### Electron affinity, mean nearest-neighbour distance, surface energy and band gap of films with (010) faces

Here are 12 films with (010) faces with their electron affinity, mean nearest-neighbour distance, surface energy and band gap, all calculated with HSE06 in VASP 6.6.1.

\begin{tabular}{lrrrrrr}
\hline
crystal & crystal structure & film & electron affinity (eV) & mean nearest-neighbour distance (Å) & surface energy (J/m²) & band gap (eV) \\
\hline
KTlO(010) & C2/m & 3.6 Å & 2.125 & 2.44 & 0.26 & 2.50 \\
Cu2SiSeS2(010) & Imm2 & 11.0 Å & 3.796 & 2.19 & 0.26 & 1.47 \\
ZnInAgTe3(010) & Cm & 6.7 Å & 3.839 & 2.67 & 0.26 & 1.75 \\
Al3Ga3Sb2As3P(010) & Cm & 12.3 Å & 3.924 & 2.45 & 0.63 & 1.42 \\
AlGa2As2P(010) & Imm2 & 17.8 Å & 4.036 & 2.39 & 0.66 & 1.58 \\
Al4Sb2AsP(010) & Cm & 10.4 Å & 4.297 & 2.45 & 0.68 & 1.27 \\
Al4GaAsP4(010) & Cm & 7.8 Å & 4.082 & 2.34 & 0.91 & 2.02 \\
CaAl2O4(010) & P2\_1/m & 7.5 Å & 1.054 & 1.93 & 0.98 & 5.31 \\
Al2BAs3(010) & Imm2 & 17.1 Å & 3.837 & 2.22 & 1.04 & 1.21 \\
NbAlO4(010) & P2\_12\_12 & 7.4 Å & 3.581 & 1.86 & 1.28 & 3.92 \\
InAlN2(010) & Pna2\_1 & 6.6 Å & 3.736 & 1.89 & 1.86 & 2.44 \\
SiGeN2O(010) & Cc & 8.5 Å & 3.549 & 1.67 & 1.99 & 3.86 \\
\hline
\end{tabular}

The band gap is largest for CaAl2O4(010), at 5.31 eV, and smallest for Al2BAs3(010), at 1.21 eV. As a rule, though not a strict one, a crystal with a larger electron affinity has a smaller band gap. Al4GaAsP4(010) and Al2BAs3(010) go against this: Al4GaAsP4(010) has the larger electron affinity (4.082 eV against 3.837 eV), yet its band gap is larger, 2.02 eV against 1.21 eV.